Table of lattice parameter c, density and mean nearest-neighbour distance for crystals of space group P2/c that contain oxygen

Each row gives the lattice parameter c, density and mean nearest-neighbour distance of one of 7 crystals of space group P2/c that contain oxygen, as calculated with SevenNet-0 in SevenNet 0.13.0.

```json
[
  {"crystal": "LaScAg2O4", "c (Å)": 6.04, "density (g/cm³)": 5.70, "mean nearest-neighbour distance (Å)": 2.14},
  {"crystal": "LaTaO4", "c (Å)": 5.51, "density (g/cm³)": 7.54, "mean nearest-neighbour distance (Å)": 2.02},
  {"crystal": "YTaO4", "c (Å)": 5.35, "density (g/cm³)": 7.27, "mean nearest-neighbour distance (Å)": 1.99},
  {"crystal": "ScTaO4", "c (Å)": 5.17, "density (g/cm³)": 6.69, "mean nearest-neighbour distance (Å)": 1.97},
  {"crystal": "ZnWO4", "c (Å)": 5.05, "density (g/cm³)": 7.50, "mean nearest-neighbour distance (Å)": 1.92},
  {"crystal": "NiWO4", "c (Å)": 5.02, "density (g/cm³)": 7.56, "mean nearest-neighbour distance (Å)": 1.92},
  {"crystal": "LiGaW2O8", "c (Å)": 5.02, "density (g/cm³)": 7.01, "mean nearest-neighbour distance (Å)": 1.90}
]
```

Where the lattice parameter c is larger, the mean nearest-neighbour distance is mostly larger too. The mean lattice parameter c is 5.03 Å among the 3 crystals that contain tungsten and 5.52 Å among the rest.